Platinum-doped crystals: substitution energy and maximum atomic spin moment

The table below covers 12 platinum-doped crystals. The substitution energy and maximum atomic spin moment in it were calculated with PBEsol, using VASP.

<table>
<tr><th>crystal</th><th>crystal structure</th><th>defect</th><th>substitution energy (eV)</th><th>max. spin moment of an atom (μB)</th></tr>
<tr><td>Co2Mo</td><td>cubic Laves</td><td>Pt-doped, cell of 24 atoms</td><td>0.2</td><td>0.507</td></tr>
<tr><td>MgCo2</td><td>P6_3/mmc</td><td>Pt-doped, cell of 36 atoms</td><td>-1.1</td><td>1.319</td></tr>
<tr><td>FeCo</td><td>CsCl type</td><td>Pt-doped, cell of 32 atoms</td><td>-0.1</td><td>2.726</td></tr>
<tr><td>Fe2Ni</td><td>CdI2 type</td><td>Pt-doped, cell of 27 atoms</td><td>-0.3</td><td>2.436</td></tr>
<tr><td>ZnO</td><td>zinc blende</td><td>Pt-doped, cell of 32 atoms</td><td>5.5</td><td>1.206</td></tr>
<tr><td>FeNiCu</td><td>P3m1</td><td>Pt-doped, cell of 27 atoms</td><td>-0.5</td><td>2.468</td></tr>
<tr><td>FeCoNi</td><td>Imm2</td><td>Pt-doped, cell of 27 atoms</td><td>-0.2</td><td>2.575</td></tr>
<tr><td>Na2SO4</td><td>Fddd</td><td>Pt-doped, cell of 28 atoms</td><td>6.4</td><td>0.733</td></tr>
<tr><td>AlCoCu2</td><td>P4mm</td><td>Pt-doped, cell of 32 atoms</td><td>-0.5</td><td>0.233</td></tr>
<tr><td>LiZn3SbO6</td><td>R-3c</td><td>Pt-doped, cell of 44 atoms</td><td>6.3</td><td>0.700</td></tr>
<tr><td>FeNi3</td><td>Cu3Au type</td><td>Pt-doped, cell of 32 atoms</td><td>-0.2</td><td>2.852</td></tr>
<tr><td>CoNiCu4</td><td>R-3m</td><td>Pt-doped, cell of 24 atoms</td><td>-0.4</td><td>1.465</td></tr>
</table>

- For substitution energy, the two ends are Pt-doped Na2SO4 at 6.4 eV and Pt-doped MgCo2 at -1.1 eV.
- Knowing the maximum atomic spin moment of a crystal in this table doesn't really tell you much about its substitution energy.
- Averaged over the 3 crystals that contain oxygen, the substitution energy is 6.1 eV, while the others come to -0.3 eV.

These are neutral defects. Their energies are given for exchanging atoms with the pure elements.